We calculated minimum direct gaps for 9 crystals that contain mercury. The method was PBEsol. The program was GPAW. The results are listed below. The crystal structures were relaxed with PBE before these calculations. The mean atomic mass is not a result of the calculations. It follows from the formula.

```
crystal,mean atomic mass (u),minimum direct gap (eV)
Mg2Cd2HgTe5 (P3m1),111,0.309
MgCd2HgSe4 (Pmm2),96,0.387
Be2CdHgSe4 (P3m1),81,0.485
MgZn2HgTe4 (P-4m2),108,0.611
Be2CdHgTe4 (P3m1),105,0.664
MgZn2HgS4 (P3m1),60,0.851
Be2CdHgS4 (P3m1),57,1.045
MgHgW2O8 (P2),60,2.546
ZrHgB2O6 (R-3),41,3.039
```

Crystals with a larger minimum direct gap mostly have a lower mean atomic mass. MgZn2HgTe4 and MgCd2HgSe4 are one exception to this. The minimum direct gap of MgZn2HgTe4 is larger (0.611 eV against 0.387 eV). Its mean atomic mass is higher (108 u against 96 u). The mean minimum direct gap is 0.578 eV for the 5 crystals that contain cadmium. For the remaining crystals it is 1.762 eV. The minimum direct gap ranges from 0.309 eV for Mg2Cd2HgTe5 to 3.039 eV for ZrHgB2O6. The series Be2CdHgS4 1.045 eV, Be2CdHgSe4 0.485 eV, Be2CdHgTe4 0.664 eV replaces one element by the next one down its group. The minimum direct gap does not follow a single direction.